## Films with (11-20) faces and their ionisation energy, minimum direct gap and electron affinity

The following table contains calculated values: the ionisation energy, minimum direct gap and electron affinity of 9 films with (11-20) faces, obtained with r2SCAN in GPAW. The geometries entering these calculations come from an earlier relaxation with PBEsol.

| crystal | crystal structure | film | ionisation energy (eV) | minimum direct gap (eV) | electron affinity (eV) |
|---|---|---|---|---|---|
| AlGaInP3(11-20) | P3m1 | 5.9 Å | 5.7 | 0.9 | 4.901 |
| GaInTe2(11-20) | R-3m | 4.2 Å | 5.4 | 0.6 | 4.763 |
| SiC2(11-20) | P-3m1 | 4.4 Å | 4.9 | 0.3 | 4.577 |
| In2SbP(11-20) | R3m | 6.6 Å | 5.0 | 0.8 | 4.535 |
| Al2GaP3(11-20) | P3m1 | 7.7 Å | 5.9 | 1.8 | 4.286 |
| Ga2AsP(11-20) | R3m | 7.8 Å | 5.4 | 2.0 | 4.048 |
| Al3As2P(11-20) | P3m1 | 4.0 Å | 6.0 | 2.6 | 3.681 |
| Al2GaAs2P(11-20) | P3m1 | 4.0 Å | 5.9 | 2.4 | 3.660 |
| SiGe(11-20) | wurtzite | 7.8 Å, H-capped | 4.9 | 2.4 | 2.984 |

The minimum direct gap and the electron affinity tend to move in opposite directions: where the minimum direct gap is larger, the electron affinity is usually smaller. An exception is AlGaInP3(11-20). Its minimum direct gap of 0.9 eV exceeds the 0.3 eV of SiC2(11-20), but its electron affinity, 4.901 eV, is larger than that of SiC2(11-20), 4.577 eV. Al3As2P(11-20) shows the largest minimum direct gap in the table (2.6 eV), while the smallest belongs to SiC2(11-20) (0.3 eV). Separating the 3 crystals that contain arsenic from the others gives mean minimum direct gaps of 2.3 eV and 1.1 eV, respectively.